Each row is one of 6 point defects in crystals that contain selenium, with its calculated maximum gap near the Fermi level and maximum atomic spin moment. The method was HSE06+D3(BJ), and the program was VASP 6.6.1. Before these calculations, each structure was relaxed with PBEsol.

```
crystal      crystal structure                                                       defect  max. gap near the Fermi level (eV)  max. spin moment of an atom (μB)
Mg4TeSe3                 P-43m                                   Cl-doped, cell of 32 atoms                                 2.2                             0.014
Ba2GeTe2Se2             P2_1/m                                   Bi-doped, cell of 28 atoms                                 0.8                             0.462
Ga2In2TeSe3                  –                                              16.7% As, sheet                                 1.5                             0.217
Gd2SeO2                  P-3m1                                                        25% F                                 2.6                             6.841
Ga2SeS                       –  Ga vacancy (next to 1 Ga and 3 Se), sheet, cell of 35 atoms                                 1.9                             0.260
GaSe                         –                            Sn-doped, sheet, cell of 36 atoms                                 1.9                             0.161
```

The maximum gap near the Fermi level of Gd2SeO2 with 25% F is the largest here, at 2.6 eV. That of Bi-doped Ba2GeTe2Se2 is the smallest, at 0.8 eV. Here the maximum gap near the Fermi level of a crystal does not help to predict its maximum atomic spin moment. Averaged over the 3 crystals that contain tellurium, the maximum gap near the Fermi level is 1.5 eV. Over all other crystals it is 2.1 eV.